Minimum optical phonon frequency, effective electron mass, volume per atom and formation energy of crystals of space group Amm2 that contain oxygen

For 8 crystals of space group Amm2 that contain oxygen, the minimum optical phonon frequency, effective electron mass, volume per atom and formation energy were obtained from PBE calculations in Quantum ESPRESSO and are collected in the following table.

```
crystal,min. optical phonon at Γ (cm⁻¹),electron mass (mₑ),volume per atom (Å³),formation energy (eV/atom)
Ba2HfTiO6,87,0.85,14.3,-3.2311
Ba2ZrTiO6,84,0.75,14.4,-3.1909
RbTaO3,67,0.52,13.7,-2.5611
PbZrO3,-67,0.36,15.0,-2.4830
Ba2TiPbO6,71,0.76,15.2,-2.3742
ZnBe3O4,109,0.47,8.6,-2.2905
MgZn2CdO4,55,0.19,14.0,-1.5669
GeSnO3,-217,0.36,13.9,-1.1655
```

The smallest effective electron mass is obtained for MgZn2CdO4, with 0.19 mₑ, and the largest for Ba2HfTiO6, with 0.85 mₑ. Crystals with a larger effective electron mass tend to have a lower formation energy. A deviation is observed for Ba2TiPbO6 compared with RbTaO3. Its effective electron mass is larger (0.76 mₑ against 0.52 mₑ), but its formation energy (-2.3742 eV/atom) is higher than that of RbTaO3 (-2.5611 eV/atom). It is generally found that PBE gives volumes slightly above the measured values and, correspondingly, densities slightly below them. In the table, negative frequencies denote imaginary modes, and any such mode shows that the structure is unstable in the form considered.